### Crystals of space group P-4m2 and their calculated volume per atom and density

The volume per atom and density of 16 crystals of space group P-4m2 were calculated with PBE, using VASP, and are collected in the table. Unlike the other quantities, the mean atomic mass is obtained from the formula rather than from the calculations.

```
crystal,volume per atom (Å³),density (g/cm³),mean atomic mass (u)
Ta2SiO3,11.35,10.68,73.0
Ta2AlN2,17.36,7.97,83.4
Cr2PbO3,13.97,7.12,59.9
PrGa2Sb3,26.46,6.75,107.6
Zn3In4O,22.34,6.24,83.9
In2SnTe3,33.19,6.10,121.9
In2BiP,32.76,5.95,117.4
Zn2SbO3,14.03,5.93,50.1
Ba3Bi2,49.65,5.55,166.0
SiGe7,23.48,4.74,67.1
Ga3AsP2,21.77,4.40,57.7
CdZnS2,23.12,4.34,60.5
Ga2SeS3,21.26,4.09,52.4
ZrH5,6.70,3.98,16.0
Si2N,13.51,2.88,23.4
Ca2Se,33.06,2.66,53.0
```

The data show a tendency for the mean atomic mass to be higher in crystals whose volume per atom is larger. Ca2Se and Ta2AlN2 run counter to this trend. The volume per atom is 33.06 Å³ for Ca2Se and 17.36 Å³ for Ta2AlN2, whereas the mean atomic mass is 53.0 u and 83.4 u, so that the mean atomic mass of Ca2Se is lower despite its larger volume per atom. With almost equal volume per atom, 33.19 Å³ for In2SnTe3 and 33.06 Å³ for Ca2Se, the two crystals still differ markedly in mean atomic mass, at 121.9 u and 53.0 u. The volume per atom ranges from 6.70 Å³ for ZrH5 to 49.65 Å³ for Ba3Bi2. Averaged over the 4 crystals that contain oxygen, the volume per atom is 15.42 Å³. For the remaining crystals, the mean is 25.19 Å³.